# Minimum direct gap, surface energy and electron affinity calculated for films with (11-20) faces

Listed below are 14 films with (11-20) faces together with their minimum direct gap, surface energy and electron affinity. These quantities were computed at the PBE level, and GPAW was used for all calculations.

| crystal | crystal structure | film | minimum direct gap (eV) | surface energy (J/m²) | electron affinity (eV) |
|---|---|---|---|---|---|
| Al2BAs3(11-20) | P3m1 | 5.8 Å | 0.20 | 0.5 | 4.37 |
| LiBiO3(11-20) | R-3c | 5.5 Å | 0.33 | 1.0 | 6.33 |
| Al4Bi2SbP(11-20) | P3m1 | 6.5 Å | 0.35 | 0.4 | 4.40 |
| Hg3TeSeS(11-20) | P3m1 | 6.7 Å | 0.77 | 0.1 | 4.56 |
| Al3SbAsP(11-20) | P3m1 | 8.2 Å | 1.17 | 0.6 | 4.21 |
| BeGeAs2(11-20) | R3m | 3.9 Å | 1.32 | 0.5 | 4.39 |
| Li4CdP2(11-20) | R-3m | 4.4 Å | 1.36 | 0.4 | 2.43 |
| CuCl(11-20) | wurtzite | 7.6 Å | 1.44 | 0.0 | 3.64 |
| CaCdAsCl(11-20) | P-6m2 | 7.0 Å | 1.73 | 0.2 | 2.81 |
| GaInP2(11-20) | P3m1 | 8.1 Å | 1.73 | 0.6 | 3.64 |
| Ba2SO(11-20) | P3m1 | 9.2 Å | 2.14 | 0.2 | 1.74 |
| AlBN2(11-20) | R3m | 7.2 Å | 2.26 | 1.2 | 2.80 |
| Al2PN(11-20) | R3m | 3.5 Å | 2.83 | 0.4 | 3.25 |
| MgSiO3(11-20) | R-3 | 4.8 Å | 3.70 | 1.2 | 2.99 |

The smallest minimum direct gap is obtained for Al2BAs3(11-20), with 0.20 eV, and the largest for MgSiO3(11-20), with 3.70 eV. A larger electron affinity is generally accompanied by a smaller minimum direct gap, although the trend is not strict. Contrary to this tendency, Al2PN(11-20) has a larger electron affinity than Li4CdP2(11-20) (3.25 eV against 2.43 eV), while its minimum direct gap is larger (2.83 eV against 1.36 eV).